This table holds calculated values of bulk modulus, longitudinal speed of sound and Poisson's ratio for 12 crystals that contain nitrogen. The calculations used PBEsol and were run in VASP.

```
crystal,structure,bulk modulus (GPa),longitudinal speed of sound (km/s),Poisson's ratio
Ga4SbN3,P-43m,118,5.300,0.35
Ca4ZnCdN4,Cmmm,85,6.045,0.27
YAlGaInN4,Cm,143,6.244,0.34
Y2AlInN4,R3m,183,7.001,0.28
Sc3GaN4,P-43m,153,7.317,0.36
Zn3Si2GeN6,C2/m,237,7.847,0.29
YAlN2,R-3m,198,7.934,0.28
Y2ScN3,Immm,181,8.080,0.20
YScAl2N4,R3m,212,9.025,0.24
Ti2VCN2,I4/mmm,302,10.064,0.23
TiSi4GeN8,F-43m,274,10.501,0.24
AlN,zinc blende,202,10.551,0.25
```

Of all entries, AlN has the highest longitudinal speed of sound, 10.551 km/s, and Ga4SbN3 the lowest, 5.300 km/s. The longitudinal speed of sound and the bulk modulus tend to move together. Where the longitudinal speed of sound is higher, the bulk modulus is mostly higher too. Y2ScN3 and Zn3Si2GeN6 go against this tendency. Y2ScN3 has the higher longitudinal speed of sound (8.080 km/s against 7.847 km/s), yet its bulk modulus, 181 GPa, is lower than that of Zn3Si2GeN6, 237 GPa. The comparison of AlN with Ti2VCN2 gives one more exception. With 10.551 km/s, the longitudinal speed of sound of AlN is higher than the 10.064 km/s of Ti2VCN2, but the bulk modulus of AlN is lower, 202 GPa against 302 GPa. The mean longitudinal speed of sound is 6.287 km/s for the 3 crystals that contain gallium and 8.561 km/s for the remaining ones.